## Computed mean nearest-neighbour distance, work function, density of states near the Fermi level and surface energy for a set of films that contain aluminium

Listed below are mean nearest-neighbour distance, work function, density of states near the Fermi level and surface energy for 9 films that contain aluminium. None of the values is measured, since all come from r2SCAN+rVV10 calculations in the unnamed code.

| crystal | crystal structure | film | mean nearest-neighbour distance (Å) | work function (eV) | DOS within 0.2 eV of the Fermi level (states/eV per atom) | surface energy (J/m²) |
|---|---|---|---|---|---|---|
| ScAl2GaP4(110) | P4/mmm | 5.2 Å | 2.45 | 4.79 | 0.201 | 0.664 |
| ThAl2(11-20) | P6/mmm | 4.4 Å | 2.79 | 4.08 | 1.183 | 1.687 |
| AlNi(10-10) | R-3m | 7.1 Å | 2.35 | 4.45 | 0.516 | 1.812 |
| Al4CoIr2(0001) | R-3m | 6.6 Å | 2.47 | 4.49 | 0.528 | 1.875 |
| Al3NiPt(11-20) | P3m1 | 8.3 Å | 2.45 | 4.82 | 0.313 | 1.896 |
| Al3Ni2(11-20) | P-3m1 | 4.0 Å | 2.40 | 4.69 | 0.673 | 2.047 |
| Al6CoNi3Ru2(010) | Cmmm | 12.5 Å | 2.45 | 5.00 | 0.409 | 2.266 |
| Nb2Al3Cu(10-10) | P6_3/mmc | 8.8 Å | 2.59 | 4.28 | 0.564 | 2.472 |
| Ti3Al2Mo(10-10) | P-3m1 | 11.6 Å | 2.67 | 4.05 | 0.647 | 2.632 |

Of the crystals listed, Al6CoNi3Ru2(010) has the largest work function, at 5.00 eV. The smallest work function belongs to Ti3Al2Mo(10-10), at 4.05 eV. Where the density of states near the Fermi level is higher, the work function is usually smaller. Al3Ni2(11-20) runs against this tendency when compared with AlNi(10-10). Its density of states near the Fermi level is higher, with 0.673 states/eV per atom as opposed to 0.516 states/eV per atom. Its work function, however, is larger, with 4.69 eV as opposed to 4.45 eV. Crystals that contain nickel number 4 in this table. Their mean work function is 4.74 eV, compared with 4.34 eV for the others.